Using r2SCAN as implemented in VASP, the minimum direct gap and electron affinity of 15 films with (110) faces were calculated. The results are shown below.

```
crystal,crystal structure,film,minimum direct gap (eV),electron affinity (eV)
C(110),diamond,"7.5 Å, H-capped",2.583,0.620
Rb2SiF6(110),Fm-3m,5.9 Å,7.663,0.791
LaSO(110),Cmce,5.4 Å,2.536,1.657
MgO(110),zinc blende,21.2 Å,3.838,2.147
Cs2PtH3F3(110),Fmm2,9.3 Å,2.927,2.834
SiO2(110),I-42d,5.3 Å,4.883,2.888
SiGe2Sn(110),I-42d,"4.2 Å, H-capped",2.258,2.900
AlN(110),rock salt,15.7 Å,1.682,3.075
SiGe(110),zinc blende,"11.7 Å, H-capped",1.215,3.374
PbSe(110),rock salt,8.8 Å,1.478,3.389
TiRhAs(110),half-Heusler,4.1 Å,0.644,3.794
GaSb(110),zinc blende,10.8 Å,1.041,4.005
AlSb(110),zinc blende,8.8 Å,1.577,4.085
InAs(110),zinc blende,6.4 Å,1.150,4.399
GaAs(110),zinc blende,6.1 Å,1.150,4.737
```

Among these crystals, Rb2SiF6(110) has the largest minimum direct gap, at 7.663 eV, and TiRhAs(110) the smallest, at 0.644 eV. Where the electron affinity is larger, the minimum direct gap is mostly smaller. Not every pair follows the pattern. For SiO2(110) and C(110), the electron affinities are 2.888 eV and 0.620 eV, so SiO2(110) has the larger electron affinity, yet the minimum direct gaps are 4.883 eV and 2.583 eV, and the minimum direct gap of SiO2(110) is the larger one. Among the 4 crystals that contain silicon, the minimum direct gap averages 4.005 eV, while the others average 1.873 eV.